We calculated the work function and density of states near the Fermi level of 13 films with (001) faces. The method was LDA, and the runs were done in VASP 6.6.1. The structures were relaxed beforehand. That was done with PBEsol.

```json
[
  {"crystal": "Co3Se4(001)", "crystal structure": "–", "film": "11 Å, Se at the surface", "work function (eV)": 5.270, "DOS within 0.2 eV of the Fermi level (states/eV per atom)": 0.9},
  {"crystal": "Fe(001)", "crystal structure": "fcc", "film": "6.8 Å", "work function (eV)": 5.114, "DOS within 0.2 eV of the Fermi level (states/eV per atom)": 1.1},
  {"crystal": "PdSe2(001)", "crystal structure": "Pa-3", "film": "12.7 Å", "work function (eV)": 5.112, "DOS within 0.2 eV of the Fermi level (states/eV per atom)": 0.5},
  {"crystal": "NiPdSiGe(001)", "crystal structure": "P2_1/m", "film": "12.0 Å", "work function (eV)": 4.807, "DOS within 0.2 eV of the Fermi level (states/eV per atom)": 0.4},
  {"crystal": "CoNiSiGe(001)", "crystal structure": "P2_1/m", "film": "17.6 Å", "work function (eV)": 4.687, "DOS within 0.2 eV of the Fermi level (states/eV per atom)": 0.5},
  {"crystal": "Al2Cu3(001)", "crystal structure": "C2/m", "film": "15.5 Å", "work function (eV)": 4.640, "DOS within 0.2 eV of the Fermi level (states/eV per atom)": 0.3},
  {"crystal": "Ag(001)", "crystal structure": "fcc", "film": "8.1 Å", "work function (eV)": 4.638, "DOS within 0.2 eV of the Fermi level (states/eV per atom)": 0.3},
  {"crystal": "AlAu(001)", "crystal structure": "Pnma", "film": "12.5 Å", "work function (eV)": 4.542, "DOS within 0.2 eV of the Fermi level (states/eV per atom)": 0.3},
  {"crystal": "Ir3Ge2Pb(001)", "crystal structure": "–", "film": "9 Å, Pb at the surface", "work function (eV)": 4.526, "DOS within 0.2 eV of the Fermi level (states/eV per atom)": 0.6},
  {"crystal": "HfC(001)", "crystal structure": "rock salt", "film": "16.1 Å", "work function (eV)": 4.466, "DOS within 0.2 eV of the Fermi level (states/eV per atom)": 0.1},
  {"crystal": "MgAl2Cu(001)", "crystal structure": "Cmcm", "film": "14.2 Å", "work function (eV)": 4.402, "DOS within 0.2 eV of the Fermi level (states/eV per atom)": 0.4},
  {"crystal": "AlCo(001)", "crystal structure": "P2_13", "film": "4.5 Å", "work function (eV)": 4.295, "DOS within 0.2 eV of the Fermi level (states/eV per atom)": 0.7},
  {"crystal": "Ti2Zn(001)", "crystal structure": "–", "film": "11 Å, Ti at the surface", "work function (eV)": 4.264, "DOS within 0.2 eV of the Fermi level (states/eV per atom)": 1.4}
]
```

Co3Se4(001) has the largest work function here, 5.270 eV. Ti2Zn(001) has the smallest, 4.264 eV. Does the work function follow the density of states near the Fermi level? In this table, not in any clear way. Now split the table. 4 crystals contain aluminium. Their mean work function is 4.470 eV. The others average 4.765 eV.